## Calculated formation energies for crystals that contain rhenium

For 16 crystals that contain rhenium, the table gives the formation energies as calculated with PBEsol using Quantum ESPRESSO 7.5. The mean atomic mass is derived from the formula alone.

```
crystal              formation energy (eV/atom)  mean atomic mass (u)
NbReSi (P-62m)                            -0.55                 102.4
ReMoO6 (P4/mmm)                           -1.85                  47.3
ReTcB4 (C2/m)                             -0.48                  54.4
Ca3MnReO7 (I4mm)                          -2.40                  39.4
OsRe7 (P-6m2)                             -0.03                 186.7
Mn3Pt2Re3 (P-6m2)                         -0.18                 139.2
Fe3Re (P6_3/mmc)                          -0.07                  88.4
NbReW (Cmmm)                              -0.06                 154.3
Ni4Re (I4/m)                              -0.07                  84.2
AlRe2 (I4/mmm)                            -0.24                 133.1
Mg2Re2O7 (Fd-3m)                          -1.84                  48.5
Re5Mo3 (P4/mmm)                            0.16                 152.4
CrReW2O12 (Imm2)                          -1.90                  49.9
Cr3ReSi4 (R3)                             -0.37                  56.8
PtRuRe2Si2 (Pmn2_1)                       -0.28                 120.8
OsRe2B2 (P4/mbm)                          -0.09                 116.9
```

A higher mean atomic mass mostly goes with a higher formation energy. PtRuRe2Si2 has a higher mean atomic mass than Ni4Re (120.8 u against 84.2 u). Its formation energy, at -0.28 eV/atom, is nevertheless lower than the -0.07 eV/atom of Ni4Re. A further exception: AlRe2 has a higher mean atomic mass than Fe3Re (133.1 u against 88.4 u), while the formation energy of AlRe2 (-0.24 eV/atom) is lower than that of Fe3Re (-0.07 eV/atom).